The Poisson's ratio and Young's modulus given below for 7 crystals that contain selenium were obtained from PET-OMAD-S calculations performed with UPET. We note that the mean atomic mass follows from the composition and was not computed.

| crystal | mean atomic mass (u) | Poisson's ratio | Young's modulus (GPa) |
|---|---|---|---|
| MgSe (wurtzite) | 51.6 | 0.393 | 31.34 |
| Hg2SeS (R3m) | 128.1 | 0.379 | 38.58 |
| ZnHg3Te2Se2 (Cm) | 135.0 | 0.358 | 39.59 |
| Cd4SeS3 (Cm) | 78.1 | 0.373 | 44.13 |
| TeSe (C2) | 103.3 | 0.173 | 56.94 |
| Zn3BeCd3Se7 (R3m) | 78.2 | 0.330 | 58.44 |
| IrAsSe (P2_13) | 115.4 | 0.235 | 246.91 |

Across the table, the Poisson's ratio is highest for MgSe (0.393) and lowest for TeSe (0.173). As a rule, though not in every case, the Young's modulus is lower for crystals whose Poisson's ratio is higher. A comparison of Cd4SeS3 and ZnHg3Te2Se2 runs against this tendency. Cd4SeS3 has the higher Poisson's ratio of the two (0.373 against 0.358), while its Young's modulus (44.13 GPa) is higher than that of ZnHg3Te2Se2 (39.59 GPa).